### Table of density and lattice parameter a for crystals with the cubic perovskite structure

PBEsol calculations in GPAW give the density and lattice parameter a of the 9 crystals with the cubic perovskite structure listed here. The mean atomic mass is not a calculated result but follows from the formula.

```
crystal  density (g/cm³)  mean atomic mass (u)  a (Å)
TaCdO3              8.94                 68.27  3.988
ScInO3              5.37                 41.55  4.005
BaIrO3              9.75                 75.51  4.007
TaHgO3             11.13                 85.91  4.001
KBaH3               3.00                 35.89  4.633
TaZnO3              7.89                 58.87  3.956
KSnH3               3.39                 32.17  4.286
AuHgH3             11.78                 80.12  3.836
RbGeBr3             4.13                 79.56  5.430
```

RbGeBr3 has the largest lattice parameter a, 5.430 Å, and AuHgH3 the smallest, 3.836 Å. In most cases, the crystals with the higher density have the smaller lattice parameter a. One exception is BaIrO3. Its density is higher than that of TaZnO3, 9.75 g/cm³ against 7.89 g/cm³, but its lattice parameter a is larger, 4.007 Å against 3.956 Å.